For 14 crystals that contain zinc, the table gives the density of states near the Fermi level and Fermi velocity as calculated with r2SCAN in the unnamed plane-wave code. PBEsol supplies the relaxed structures on which these calculations rest. The formula fixes the mean atomic mass, so no calculation enters it.

```
crystal   structure  mean atomic mass (u)  DOS within 0.2 eV of the Fermi level (states/eV per atom)  mean Fermi velocity (×10⁵ m/s)
SrZnGaPt        R3m                104.45                                                      0.412                           6.532
Zn2NiPt        Pmmm                 96.13                                                      0.245                           8.347
HfZn2Ge      P4/mmm                 95.47                                                      0.319                           7.873
CaZnGaPt        R3m                 92.57                                                      0.441                           6.232
ZnCd          Fd-3m                 88.89                                                      0.330                          16.098
ZrZn2Ge      P4/mmm                 73.65                                                      0.277                           8.124
ZnCu      CsCl type                 64.46                                                      0.234                          13.430
ZnCu           R-3m                 64.46                                                      0.259                          12.030
VZn2Ge       P4/mmm                 63.58                                                      0.548                           4.218
Zn2NiCu        Pmmm                 63.25                                                      0.381                           6.956
TiZn2Ge      P4/mmm                 62.81                                                      0.289                           6.594
ScZn2Ge      P4/mmm                 62.09                                                      0.258                           9.111
ScZn          Fd-3m                 55.17                                                      1.447                           2.076
LiZn          Fd-3m                 36.16                                                      0.288                          10.754
```

The density of states near the Fermi level and the Fermi velocity mostly move in opposite directions in this table. Compare ZnCd and Zn2NiPt. The density of states near the Fermi level of ZnCd is higher, 0.330 states/eV per atom against 0.245 states/eV per atom, but its Fermi velocity is higher: 16.098 ×10⁵ m/s against 8.347 ×10⁵ m/s. The series TiZn2Ge 6.594 ×10⁵ m/s, ZrZn2Ge 8.124 ×10⁵ m/s, HfZn2Ge 7.873 ×10⁵ m/s changes one element down a group, and the Fermi velocity goes up at some steps and down at others.